### Crystals with the bcc structure: density of states near the Fermi level and Fermi velocity

Here are 10 crystals with the bcc structure. We calculated their density of states near the Fermi level and Fermi velocity with r2SCAN, using VASP 6.6.1. Structures first, then these numbers. The structures were relaxed with PBE.

```
crystal,DOS within 0.2 eV of the Fermi level (states/eV per atom),mean Fermi velocity (×10⁵ m/s)
In,0.5,15.579
Mo,0.6,8.244
K,0.7,9.033
Fe,0.7,4.464
Rb,0.8,8.152
Co,1.0,4.929
Ta,1.3,6.106
Nb,1.5,5.821
Mn,2.0,2.357
Ti,2.2,3.049
```

Put the Fermi velocity next to the density of states near the Fermi level. Mostly, when one goes up, the other goes down. The trend isn't perfect. Compare Ta with Fe. Fermi velocity: 6.106 ×10⁵ m/s and 4.464 ×10⁵ m/s. Density of states near the Fermi level: 1.3 states/eV per atom and 0.7 states/eV per atom. So Ta has the higher Fermi velocity, but its density of states near the Fermi level is higher. The Fermi velocity runs from 2.357 ×10⁵ m/s for Mn up to 15.579 ×10⁵ m/s for In.